# Computed mean nearest-neighbour distance and density of states near the Fermi level in a set of crystals of three elements

This table holds calculated mean nearest-neighbour distance and density of states near the Fermi level for 14 crystals of three elements. The method was PBEsol, and the program VASP 6.6.1.

\begin{tabular}{lrrr}
\hline
crystal & structure & mean nearest-neighbour distance (Å) & DOS within 0.2 eV of the Fermi level (states/eV per atom) \\
\hline
CrFeB8 & P2/m & 1.7717 & 0.199 \\
InAuO & Cmme & 2.1190 & 0.093 \\
ScTaC2 & Pmmn & 2.2093 & 0.144 \\
FeNiAs & P-62m & 2.3127 & 0.817 \\
In4As3N & P-43m & 2.3859 & 0.096 \\
ZrSi3Ge4 & Pmm2 & 2.4339 & 0.190 \\
Al3Cu2Pt & Fmm2 & 2.4429 & 0.348 \\
Sc2InC & P6\_3/mmc & 2.5055 & 0.559 \\
Al4CuAg & P4/mmm & 2.5183 & 0.305 \\
ZrIrP2 & P4/nmm & 2.5510 & 0.420 \\
Al4Pt3Rh & R3 & 2.5514 & 0.459 \\
In2Cu3Bi & Amm2 & 2.6378 & 0.339 \\
LaIn2Ni & Cmmm & 2.7443 & 0.715 \\
BaLaMg4 & F-43m & 3.3195 & 0.916 \\
\hline
\end{tabular}

The density of states near the Fermi level ranges from 0.093 states/eV per atom for InAuO to 0.916 states/eV per atom for BaLaMg4. In general, the density of states near the Fermi level is higher where the mean nearest-neighbour distance is larger. Compared with FeNiAs, In2Cu3Bi has a larger mean nearest-neighbour distance, 2.6378 Å against 2.3127 Å. Its density of states near the Fermi level, however, is lower: 0.339 states/eV per atom against 0.817 states/eV per atom.